The following 9 crystals of space group P1 were calculated with GLLB-SC in GPAW, and the table gives their effective electron mass, effective hole mass and band gap. Structures were taken from a prior relaxation with r2SCAN. Mean atomic masses follow from the formula of each crystal and are not results of the calculations.

| crystal | electron mass (mₑ) | mean atomic mass (u) | hole mass (mₑ) | band gap (eV) |
|---|---|---|---|---|
| Zn2CdHg2PbS6 | 0.471 | 87 | 0.65 | 1.5 |
| ZrSnTeS3 | 0.648 | 72 | 1.67 | 1.8 |
| Zn3CdHg2S6 | 0.153 | 75 | 0.37 | 1.9 |
| Ga2TeSe2 | 0.177 | 85 | 0.37 | 2.1 |
| CdHg5S6 | 0.457 | 109 | 1.49 | 2.3 |
| Zn4SiGeSn2N8 | 0.183 | 44 | 0.51 | 2.3 |
| Zn3Cd2HgS6 | 0.172 | 68 | 0.42 | 2.4 |
| ZrZn4SiGeSnN8 | 0.277 | 43 | 0.67 | 3.1 |
| Ta2SbAsO8 | 1.768 | 57 | 1.36 | 4.0 |

A larger effective hole mass mostly goes with a larger effective electron mass in this set. ZrSnTeS3 and Ta2SbAsO8 do not follow this tendency. ZrSnTeS3 has the larger effective hole mass (1.67 mₑ against 1.36 mₑ), but its effective electron mass (0.648 mₑ) is smaller than that of Ta2SbAsO8 (1.768 mₑ). At the upper end of the effective electron mass range is Ta2SbAsO8 with 1.768 mₑ. At the lower end is Zn3CdHg2S6 with 0.153 mₑ. The 5 crystals that contain zinc have a mean effective electron mass of 0.251 mₑ. For the others the mean is 0.762 mₑ.